Crystals of three elements: elastic constant C13, density and elastic constant C12

Here we look at 18 crystals of three elements. Their elastic constant C13, density and elastic constant C12 were calculated in UPET 0.3.1 with PET-OMAD-S, and the table below shows the results. Unlike the other columns, the mean atomic mass was not calculated but simply follows from the formula of each crystal.

| crystal | structure | C13 (GPa) | density (g/cm³) | C12 (GPa) | mean atomic mass (u) |
|---|---|---|---|---|---|
| LuYTl6 | P4/mmm | 43.70 | 12.17 | 46.0 | 186.3 |
| Ta3Nb3Ge2 | R32 | 131.58 | 12.02 | 119.1 | 120.9 |
| HfMoN | P3m1 | 157.48 | 11.95 | 125.5 | 96.1 |
| ZrWC | P3m1 | 138.49 | 11.31 | 118.2 | 95.7 |
| Hf2SiC | P4/mmm | 64.21 | 10.67 | 171.7 | 99.3 |
| KYAg10 | P6/mmm | 56.90 | 8.27 | 54.9 | 100.6 |
| BaPb2As2 | P-3m1 | 21.95 | 7.36 | 46.5 | 140.3 |
| BaFe2As2 | I4/mmm | 62.47 | 7.00 | 31.3 | 79.8 |
| ScCdGe | P6_3mc | 51.34 | 6.65 | 96.0 | 76.7 |
| Ga4SiSn3 | I-42m | 35.62 | 6.50 | 47.2 | 82.9 |
| Cd2TeSe | R3m | 30.77 | 5.75 | 34.5 | 107.8 |
| Zr5SiN8 | R-3m | 143.86 | 5.66 | 201.9 | 42.6 |
| GaAlSb2 | P-4m2 | 35.44 | 4.90 | 17.9 | 85.1 |
| LuAlP2 | P3m1 | 52.03 | 4.54 | 49.4 | 66.0 |
| CaBe2As2 | P-3m1 | 34.68 | 4.00 | 30.2 | 41.6 |
| ScBN2 | P3m1 | 147.63 | 3.49 | 1089.3 | 20.9 |
| KLiTe | P4/nmm | 13.34 | 3.31 | 8.0 | 57.9 |
| NaCaP | P-62m | 22.15 | 2.35 | 25.2 | 31.3 |

On the whole, the elastic constant C12 rises along with the elastic constant C13: where the elastic constant C13 is higher, the elastic constant C12 is usually higher too. Not every pair follows the trend. Compare BaFe2As2 and Ga4SiSn3: the elastic constant C13 is 62.47 GPa for BaFe2As2 and 35.62 GPa for Ga4SiSn3, while the elastic constant C12 is 31.3 GPa and 47.2 GPa, so here the elastic constant C12 is lower for the crystal whose elastic constant C13 is higher. The elastic constant C13 ranges from 13.34 GPa for KLiTe up to 157.48 GPa for HfMoN.